This table contains the Young's modulus, Debye temperature and mean nearest-neighbour distance of 15 crystals of space group P-3m1 that contain nitrogen. All values were obtained from calculations with PET-OMat-S in UPET. These results do not indicate whether all of the crystals can be made. Some of them remain purely theoretical.

| crystal | Young's modulus (GPa) | elastic Debye temperature (K) | mean nearest-neighbour distance (Å) |
|---|---|---|---|
| Hf4Cr2CN | 187.0 | 336.5 | 2.41 |
| YIn2N3 | 215.7 | 471.4 | 2.39 |
| YScN2 | 308.3 | 698.0 | 2.35 |
| Nb4BP2N | 262.8 | 534.6 | 2.34 |
| Zr7WN8 | 287.4 | 539.9 | 2.29 |
| Ti4V2CN | 132.3 | 441.9 | 2.28 |
| HfTiN2 | 316.2 | 537.4 | 2.23 |
| ZrTa2N3 | 220.0 | 384.1 | 2.22 |
| ZrWMo2N4 | 498.6 | 668.5 | 2.18 |
| TiTa2CN2 | 335.2 | 501.1 | 2.18 |
| ScTiN2 | 396.2 | 879.5 | 2.18 |
| HfCrN2 | 311.3 | 525.9 | 2.17 |
| ZrCr2N3 | 312.4 | 675.6 | 2.13 |
| Ti4NbCrN6 | 343.5 | 736.8 | 2.12 |
| V7WN8 | 574.4 | 888.7 | 2.08 |

The highest Young's modulus in the table belongs to V7WN8, at 574.4 GPa, while the lowest is that of Ti4V2CN, at 132.3 GPa. A tendency can be observed for the Debye temperature to be higher in crystals whose Young's modulus is higher, though not without exceptions. Compared with YScN2, TiTa2CN2 has the higher Young's modulus (335.2 GPa against 308.3 GPa) and nevertheless the lower Debye temperature (501.1 K against 698.0 K), contrary to the tendency. The same irregularity appears for ZrWMo2N4 relative to Ti4NbCrN6. Here ZrWMo2N4 has the higher Young's modulus of the two, with 498.6 GPa against 343.5 GPa, and yet its Debye temperature is lower, amounting to 668.5 K as against 736.8 K for Ti4NbCrN6. The 3 crystals that contain tungsten have a mean Young's modulus of 453.5 GPa, against 278.4 GPa for the remaining crystals.